For each of 6 crystals of space group Cm that contain oxygen, the band gap, volume per atom, lattice parameter c and lattice parameter b were calculated using rSCAN as implemented in VASP 6.6.1, and the results are collected in the following table.

| crystal | band gap (eV) | volume per atom (Å³) | c (Å) | b (Å) |
|---|---|---|---|---|
| Ta3BiN4O4 | 1.34 | 14.19 | 6.875 | 3.92 |
| Ta3NbN4O4 | 2.28 | 13.56 | 6.748 | 3.87 |
| Ta3SbN4O4 | 2.60 | 13.53 | 6.742 | 3.87 |
| MgTaVO6 | 2.70 | 11.59 | 6.640 | 3.63 |
| Ta3VN4O4 | 1.39 | 12.97 | 6.587 | 3.85 |
| Mg2In2CdSiO8 | 2.00 | 11.90 | 5.907 | 3.28 |

As a rule, though not in every case, the lattice parameter b is larger for crystals whose volume per atom is larger. Mg2In2CdSiO8 and MgTaVO6 provide a counterexample. The volume per atom of Mg2In2CdSiO8 is larger (11.90 Å³ against 11.59 Å³), but the lattice parameter b of Mg2In2CdSiO8 is smaller (3.28 Å against 3.63 Å). The values of volume per atom span the interval between 11.59 Å³, for MgTaVO6, and 14.19 Å³, for Ta3BiN4O4. These results do not establish that every crystal considered can be produced, and a number of them remain purely hypothetical.